## Calculated defect formation energy, maximum shift of a host atom and outward shift of the neighbours for point defects in crystals that contain antimony

We calculated defect formation energy, maximum shift of a host atom and outward shift of the neighbours for 19 point defects in crystals that contain antimony with PET-OMat-S in UPET, and the results are collected in the table below.

\begin{tabular}{lrrrrr}
\hline
crystal & crystal structure & defect & defect formation energy (eV) & max. shift of a host atom (Å) & mean outward shift of neighbours (Å) \\
\hline
Al2Ga3Sb5 & Cm & Al-on-Ga antisite (site 3 of 3), cell of 30 atoms & 0.0 & 0.01 & 0.004 \\
In2SbAs & P-4m2 & In-on-Sb antisite, cell of 32 atoms & 1.3 & 0.20 & -0.005 \\
Ga2SbAs & P3m1 & Ga-on-As antisite, cell of 36 atoms & 1.3 & 0.05 & -0.044 \\
Ga3Sb2As & P3m1 & As-on-Ga antisite (next to 3 As and 1 Sb), cell of 24 atoms & 1.3 & 0.10 & 0.077 \\
AlSb & I-4m2 & Sb-on-Al antisite, +1.6\% biaxial strain in the (001) plane, cell of 54 atoms & 1.7 & 0.24 & 0.238 \\
Ga7Sb2As4P & R3m & As-on-Ga antisite (site 5 of 7), cell of 42 atoms & 1.7 & 0.13 & 0.115 \\
Ga2SbP & P-4m2 & P-on-Ga antisite, cell of 32 atoms & 1.7 & 0.20 & 0.016 \\
In3Sb2As & P3m1 & Sb vacancy (site 1 of 2), cell of 23 atoms & 1.9 & 0.38 & -0.207 \\
CrSb2 & I4/mcm & Sb-on-Cr antisite, cell of 24 atoms & 1.9 & 0.19 & 0.142 \\
Al2SbP & R3m & Al-on-Sb antisite, cell of 28 atoms & 2.0 & 0.18 & -0.083 \\
AlGaSbAs & Pm & Al vacancy (site 2 of 4), cell of 31 atoms & 2.1 & 0.36 & -0.240 \\
Al3InSb2As2 & Pmm2 & In vacancy, cell of 31 atoms & 2.2 & 0.59 & -0.380 \\
AlIn2Sb3 & P3m1 & In vacancy (site 2 of 2), cell of 23 atoms & 2.2 & 0.37 & -0.330 \\
Al3Ga2Sb2As3 & R3m & Sb vacancy (next to 4 Al), cell of 29 atoms & 2.6 & 0.48 & -0.272 \\
Al6Sb3AsP2 & Pmm2 & Sb vacancy (site 3 of 3), cell of 47 atoms & 2.6 & 0.67 & -0.274 \\
Ti2AlNi2Sb & R3m & Ni vacancy (next to 3 Al, 1 Sb and 4 Ti), cell of 23 atoms & 2.6 & 0.14 & -0.043 \\
AlInSbAs & Pmm2 & As vacancy, cell of 31 atoms & 2.7 & 0.56 & -0.087 \\
Hf6NiSb2 & P-62m & Sb vacancy, cell of 26 atoms & 3.3 & 0.13 & -0.050 \\
ThSbTe & P4/nmm & Te-on-Th antisite, cell of 24 atoms & 3.4 & 0.11 & 0.065 \\
\hline
\end{tabular}

Sorting by maximum shift of a host atom mostly sorts by outward shift of the neighbours in reverse: crystals with a larger maximum shift of a host atom generally show a smaller outward shift of the neighbours. The trend breaks for the Sb-on-Al antisite in AlSb and the Ga-on-As antisite in Ga2SbAs. With 0.24 Å against 0.05 Å, the maximum shift of a host atom of the Sb-on-Al antisite in AlSb is larger, while its outward shift of the neighbours of 0.238 Å is larger than the -0.044 Å of the Ga-on-As antisite in Ga2SbAs. Averaged over the 5 crystals that contain indium, the maximum shift of a host atom is 0.42 Å. The others average 0.21 Å. The largest maximum shift of a host atom in the table belongs to the Sb vacancy in Al6Sb3AsP2, at 0.67 Å, and the smallest to the Al-on-Ga antisite in Al2Ga3Sb5, at 0.01 Å.